Computed mean nearest-neighbour distance, formation energy and density for crystals that contain tantalum

The mean nearest-neighbour distance, formation energy and density shown here for 11 crystals that contain tantalum were not measured but calculated, with HSE06 as implemented in the unnamed plane-wave code.

| crystal | mean nearest-neighbour distance (Å) | formation energy (eV/atom) | density (g/cm³) |
|---|---|---|---|
| Ta3VO10 (P1) | 1.8297 | -2.74 | 7.699 |
| TaNb7N8 (P-6m2) | 2.1913 | -1.26 | 9.363 |
| TaN (NiAs type) | 2.2014 | -1.20 | 15.424 |
| Ta3WN4 (P-6m2) | 2.2019 | -0.98 | 15.476 |
| TaS (NiAs type) | 2.5039 | -0.81 | 11.706 |
| Ti6TaCu4Mo (I4/mmm) | 2.6867 | 0.05 | 7.422 |
| TaNbPd2 (Pccm) | 2.6881 | -0.45 | 12.342 |
| HfTaMo4 (Cmmm) | 2.7277 | -0.13 | 12.373 |
| HfTaAl4 (F-43m) | 2.7327 | -0.37 | 7.917 |
| Ti2Ta (Cmcm) | 2.7820 | 0.10 | 8.714 |
| TaNb6 (I4/mmm) | 2.8462 | 0.00 | 9.822 |

For these crystals, the density was not a useful guide to the formation energy, as the two showed no clear relation. For the rest of the table the mean density was 9.749 g/cm³, whereas for the 3 crystals that contain nitrogen it was 13.421 g/cm³.